### Density of states near the Fermi level, volume per atom and density of crystals that contain aluminium: calculated values

Each row of the table is one of 14 crystals that contain aluminium. The columns give density of states near the Fermi level, volume per atom and density, calculated with LDA and the program Quantum ESPRESSO 7.5.

| crystal | structure | DOS within 0.2 eV of the Fermi level (states/eV per atom) | volume per atom (Å³) | density (g/cm³) |
|---|---|---|---|---|
| TiNbAl4 | Amm2 | 0.41 | 15.293 | 4.50 |
| AlRuMo2 | Heusler | 1.21 | 14.356 | 9.25 |
| ScAlSiO | R-3m | 0.13 | 15.249 | 3.16 |
| Al2Fe4Co | R-3m | 0.80 | 10.784 | 7.40 |
| Al3SbN2 | P3m1 | 0.20 | 14.831 | 4.31 |
| TiTaAl3Co | Amm2 | 0.43 | 14.155 | 7.21 |
| NbAlCo2 | P4/mmm | 0.69 | 12.089 | 8.16 |
| Al2Cu | I4/mcm | 0.33 | 14.002 | 4.65 |
| LiAlPCl | R3m | 0.41 | 21.093 | 1.98 |
| Zr3Al3NiCu2 | P-62m | 0.52 | 15.512 | 6.43 |
| AlRu | R-3m | 0.70 | 13.486 | 7.88 |
| AlWB | Cmcm | 0.20 | 11.257 | 10.90 |
| Al6NiCu | P-6m2 | 0.50 | 14.428 | 4.09 |
| AlGa3PN3 | P3m1 | 0.05 | 12.634 | 5.08 |

Look at the column for the volume per atom. Its largest entry, 21.093 Å³, is that of LiAlPCl. Its smallest entry, 10.784 Å³, is that of Al2Fe4Co. There is a general trend between the density and the volume per atom. It is not strict, but a higher density mostly means a smaller volume per atom. An exception to the trend: AlRuMo2 has a higher density than AlGa3PN3 (9.25 g/cm³ against 5.08 g/cm³), but a larger volume per atom (14.356 Å³ against 12.634 Å³). Compare AlRuMo2 with AlGa3PN3. The atoms of AlRuMo2 take up more room, yet AlRuMo2 is the denser crystal. Its mean atomic mass is 80.0 u, while that of AlGa3PN3 is 38.6 u. Since density is mass over volume per atom, the heavier atoms explain the result. We find the same kind of exception for Zr3Al3NiCu2 and Al6NiCu. Here Zr3Al3NiCu2 has the higher density, 6.43 g/cm³ compared with 4.09 g/cm³. Its volume per atom should then follow the tendency. Instead, the volume per atom of Zr3Al3NiCu2 is larger, at 15.512 Å³ compared with 14.428 Å³ for Al6NiCu. The density of a crystal is its mean atomic mass divided by its volume per atom. For Zr3Al3NiCu2 the volume per atom is the larger one. Its mean atomic mass, however, is 60.0 u, compared with 35.5 u for Al6NiCu. This heavier mass makes Zr3Al3NiCu2 the denser of the two. Split the table into two groups. The 3 crystals that contain cobalt have a mean volume per atom of 12.343 Å³. The others have a mean of 14.740 Å³. Volumes from LDA tend to be a little smaller than measured ones. As a result, the densities come out slightly high.